The distance to the site's neighbours and change in volume per atom of 17 point defects in crystals that contain tungsten are given below. These values come from calculations with MACE-MPA-0 in MACE 0.3.16.

```
crystal    crystal structure                      defect  mean distance to neighbours (Å)  change in volume (%)
WB2                 P6_3/mmc                     12.5% C                             1.69                 −2.18
ReW6                    C2/m                     8.33% V                             2.72                 −0.98
Hf2Nb3WN6               P3m1   V-doped, cell of 48 atoms                             2.17                 −0.52
WSn3S8                  R-3m                    16.7% In                             2.66                 −0.13
NbWSi4                  C2/m  Ta-doped, cell of 36 atoms                             2.66                 −0.01
PtRhW6                P4/mmm  Ga-doped, cell of 32 atoms                             2.81                  0.01
TaWN2                   Pmm2                     4.17% C                             2.19                  0.18
TaWMo2P4                Amm2                       25% S                             2.49                  0.19
WSiC2                   P3m1   B-doped, cell of 36 atoms                             1.96                  0.54
W4Mo3N7                P-6m2                    16.7% Nb                             2.25                  0.78
W                        bcc  Hf-doped, cell of 32 atoms                             2.79                  1.00
WMoSi2Ge2               Amm2                    16.7% Hf                             2.73                  1.10
W3MoO12                   P4  Ta-doped, cell of 32 atoms                             1.94                  1.45
NbCrW2N4                P3m1                     4.17% S                             2.30                  1.50
WO3                   P4/nmm                      25% Nb                             1.99                  1.95
In6WO12                  R-3                     8.33% N                             2.16                  2.02
W3Mo                    Cmmm                    16.7% Zr                             2.86                  4.09
```

We look for a trend between the change in volume per atom and the distance to the site's neighbours. This table shows none. The mean change in volume per atom depends on the group. It is 1.81 % for the 3 crystals that contain oxygen. It is 0.40 % for those that do not. The largest change in volume per atom in the table belongs to W3Mo with 16.7% Zr, at 4.09 %. The smallest belongs to WB2 with 12.5% C, at −2.18 %.